# Results for the substitution energy and density of states near the Fermi level of gallium-doped crystals

Calculations with r2SCAN in VASP 6.6.1 gave the substitution energy and density of states near the Fermi level for 14 gallium-doped crystals, which are tabulated below.

```
crystal	crystal structure	defect	substitution energy (eV)	DOS within 0.4 eV of the Fermi level (states/eV per atom)
CdO	rock salt	Ga-doped, cell of 32 atoms	-1.0	0.04
NbSi3C4	P3m1	Ga-doped, cell of 32 atoms	1.2	0.13
WMoSi2Ge2	Cmmm	Ga-doped, cell of 36 atoms	-0.2	0.17
NbN	NiAs type	Ga-doped, cell of 48 atoms	4.1	0.24
TiTaSi4	F222	Ga-doped, cell of 36 atoms	0.3	0.25
TiNbAl6	C2/m	Ga-doped, cell of 24 atoms	0.1	0.30
CoNiSi2	Pmc2_1	Ga-doped, cell of 32 atoms	0.7	0.32
Ti2NbAl9	C2/m	Ga-doped, cell of 24 atoms	0.0	0.33
VB2	P6/mmm	Ga-doped, cell of 24 atoms	4.3	0.39
Al7Co	P2/m	Ga-doped, cell of 32 atoms	0.1	0.43
LaPt3Si	P4mm	Ga-doped, cell of 30 atoms	0.7	0.46
TaSn2	I4/mcm	Ga-doped, cell of 24 atoms	-0.1	0.46
AlPt3	I4/mcm	Ga-doped, cell of 32 atoms	1.0	0.49
AuPt3	Cmmm	Ga-doped, cell of 32 atoms	-2.0	1.00
```

The values gave no indication of a clear link between the density of states near the Fermi level and the substitution energy. The density of states near the Fermi level ranged from 0.04 states/eV per atom for Ga-doped CdO to 1.00 states/eV per atom for Ga-doped AuPt3. Averaged over the 3 crystals that contain platinum, the density of states near the Fermi level was 0.65 states/eV per atom. The remaining crystals averaged 0.28 states/eV per atom. Only neutral defects were considered, with energies referenced to atoms exchanged with the pure elements.